Computed density, band gap and mean nearest-neighbour distance of crystals that contain selenium

For 10 crystals that contain selenium, the density, band gap and mean nearest-neighbour distance given below were calculated with r2SCAN0 using VASP 6.6.1. Mean atomic masses in the table follow from the formulas and are not outputs of the calculations.

| crystal | structure | density (g/cm³) | band gap (eV) | mean nearest-neighbour distance (Å) | mean atomic mass (u) |
|---|---|---|---|---|---|
| Hg2SeS | P-4m2 | 7.81 | 0.86 | 2.59 | 128 |
| TlCu2BSe4 | I-4 | 6.56 | 1.91 | 2.24 | 82 |
| GaAgSe2 | P-4m2 | 5.68 | 1.93 | 2.47 | 84 |
| ScRhSe | half-Heusler | 6.93 | 0.92 | 2.60 | 76 |
| InCuSe2 | I-42d | 5.72 | 1.76 | 2.48 | 84 |
| CdHg2Se3 | Cmc2_1 | 7.23 | 1.35 | 2.65 | 125 |
| CdSe | wurtzite | 5.58 | 2.55 | 2.64 | 96 |
| InAgSe2 | I-42d | 5.69 | 1.89 | 2.60 | 95 |
| CuBSe2 | I-42d | 5.75 | 3.23 | 2.15 | 58 |
| Li2HgSiSe4 | I-42m | 4.91 | 3.11 | 2.38 | 70 |

The density ranges from 4.91 g/cm³ for Li2HgSiSe4 to 7.81 g/cm³ for Hg2SeS. Where the density is higher, the band gap is usually smaller. One departure from the trend concerns CuBSe2 and GaAgSe2. The density is 5.75 g/cm³ for CuBSe2 and 5.68 g/cm³ for GaAgSe2, while the band gap is 3.23 eV and 1.93 eV respectively, so the band gap of CuBSe2 is larger.